**Table of computed minimum direct gap, ionisation energy and electron affinity for films that contain zinc**

We report the minimum direct gap, ionisation energy and electron affinity of 11 films that contain zinc. Every value results from a calculation with r2SCAN in the unnamed code.

```
crystal            crystal structure    film  minimum direct gap (eV)  ionisation energy (eV)  electron affinity (eV)
ZnSnSbAs(11-20)                  R3m  10.6 Å                      0.5                     5.0                   4.522
MgZn2P2(11-20)                 P-3m1   3.9 Å                      1.9                     5.2                   3.393
ZnInAsSe(11-20)                  R3m  16.7 Å                      1.2                     5.4                   4.151
Zn4CdTe4Se(100)                 Imm2   8.6 Å                      2.2                     5.6                   3.416
Mg2Zn2HgSe5(100)               I-4m2   8.3 Å                      1.7                     5.7                   4.008
ZnHg2TeS2(100)                  Imm2   8.6 Å                      1.5                     5.8                   4.274
Zn2CdSe3(10-10)               P6_3mc   3.5 Å                      2.4                     5.8                   3.424
MgZnO2(11-20)                   P3m1   8.2 Å                      2.6                     5.8                   3.193
ZnBe3Te2S2(11-20)                R3m   5.8 Å                      2.0                     5.9                   3.878
ZnSe(11-20)                 wurtzite   8.0 Å                      2.7                     6.1                   3.447
Mg2Zn2SeS3(11-20)               P3m1   3.9 Å                      3.6                     6.5                   2.888
```

A higher ionisation energy mostly goes with a larger minimum direct gap in this set. The trend does not hold for ZnHg2TeS2(100) and Zn4CdTe4Se(100). Although the ionisation energy of ZnHg2TeS2(100) is higher (5.8 eV against 5.6 eV), its minimum direct gap is smaller (1.5 eV against 2.2 eV). The highest ionisation energy belongs to Mg2Zn2SeS3(11-20) (6.5 eV) and the lowest ionisation energy to ZnSnSbAs(11-20) (5.0 eV).